# Crystals with the Heusler structure: elastic constant C11, elastic constant C44 and volume per atom

The table below lists the elastic constant C11, elastic constant C44 and volume per atom of 9 crystals with the Heusler structure. I calculated all values with PET-OMat-S in UPET.

\begin{tabular}{lrrr}
\hline
crystal & C11 (GPa) & C44 (GPa) & volume per atom (Å³) \\
\hline
TiCu2Ag & 144.9 & 80.66 & 14.3 \\
AlNi2Ge & 173.8 & 65.18 & 12.2 \\
Ti2CuMo & 209.9 & 58.66 & 15.1 \\
MgScAg2 & 88.8 & 36.13 & 19.3 \\
VPd2Pb & 103.0 & 44.79 & 17.6 \\
TiNi2Cu & 142.1 & 101.96 & 12.2 \\
LiMgPd2 & 112.0 & 49.09 & 14.9 \\
Cu2PdSn & 112.4 & 62.79 & 15.1 \\
Au2PdSn & 92.0 & 30.21 & 18.7 \\
\hline
\end{tabular}

The highest elastic constant C11 in the table belongs to Ti2CuMo (209.9 GPa), the lowest to MgScAg2 (88.8 GPa). As a rule, where the elastic constant C44 is higher, the elastic constant C11 is higher too. Among the exceptions I count TiNi2Cu and Ti2CuMo. Here the crystal with the higher elastic constant C44, TiNi2Cu (101.96 GPa against 58.66 GPa), has the lower elastic constant C11 (142.1 GPa against 209.9 GPa). Averaged over the 3 crystals that contain titanium, the elastic constant C11 is 165.6 GPa, against 113.7 GPa for the rest.